## Crystals of space group Immm: calculated maximum zone-centre phonon frequency without LO shift and volume per atom

Calculations with rigid-ion Morse in LAMMPS 22 Jul 2025 give the maximum zone-centre phonon frequency without LO shift and volume per atom listed below for 8 crystals of space group Immm.

| crystal | max. phonon at Γ, no LO shift (cm⁻¹) | volume per atom (Å³) |
|---|---|---|
| Si3GeO8 | 1035.44 | 8.62 |
| SiGe2SnO8 | 1000.61 | 9.81 |
| TiSi2SnO8 | 987.90 | 9.73 |
| SiSn3O8 | 931.71 | 11.06 |
| Zr2TiO6 | 861.01 | 10.70 |
| SrCa2O3 | 604.08 | 15.86 |
| Ca2ZnO3 | 556.33 | 12.18 |
| BaSr4O5 | 457.67 | 17.77 |

The table shows a tendency for the maximum zone-centre phonon frequency without LO shift to be lower in crystals whose volume per atom is larger. One exception concerns SiGe2SnO8 and TiSi2SnO8. The volume per atom is larger for SiGe2SnO8 (9.81 Å³) than for TiSi2SnO8 (9.73 Å³), while the maximum zone-centre phonon frequency without LO shift of SiGe2SnO8, at 1000.61 cm⁻¹, is higher than that of TiSi2SnO8, at 987.90 cm⁻¹.